# Table of shear modulus, volume per atom, bulk modulus and density for crystals that contain lead

Data: shear modulus, volume per atom, bulk modulus and density of 8 crystals that contain lead, each value calculated in VASP with PBEsol.

| crystal | structure | shear modulus (GPa) | volume per atom (Å³) | bulk modulus (GPa) | density (g/cm³) |
|---|---|---|---|---|---|
| TiSiPb2O6 | P4/mmm | 111.6 | 11.171 | 197.2 | 8.7 |
| Lu3PbC | Pm-3m | 70.0 | 21.008 | 91.5 | 11.8 |
| HgPb3S4 | Pm-3m | 26.9 | 24.386 | 62.3 | 8.1 |
| SnPb3 | Cu3Au type | 12.7 | 29.186 | 49.5 | 10.5 |
| Pb5Te4Se | R-3m | 27.6 | 32.360 | 46.5 | 8.3 |
| CaPbTe2 | R-3m | 23.9 | 32.637 | 42.4 | 6.4 |
| RbPb2AsBr2 | P-6m2 | 13.4 | 32.490 | 30.3 | 6.3 |
| CsPbBr2Cl | P4/mmm | 9.1 | 38.756 | 22.6 | 4.6 |

Highest value of volume per atom: CsPbBr2Cl, 38.756 Å³. Lowest value: TiSiPb2O6, 11.171 Å³. In most cases, a crystal whose bulk modulus is higher has a smaller volume per atom. An exception: CaPbTe2, with a higher bulk modulus than RbPb2AsBr2 (42.4 GPa against 30.3 GPa), has a volume per atom of 32.637 Å³, which is larger than the 32.490 Å³ of RbPb2AsBr2.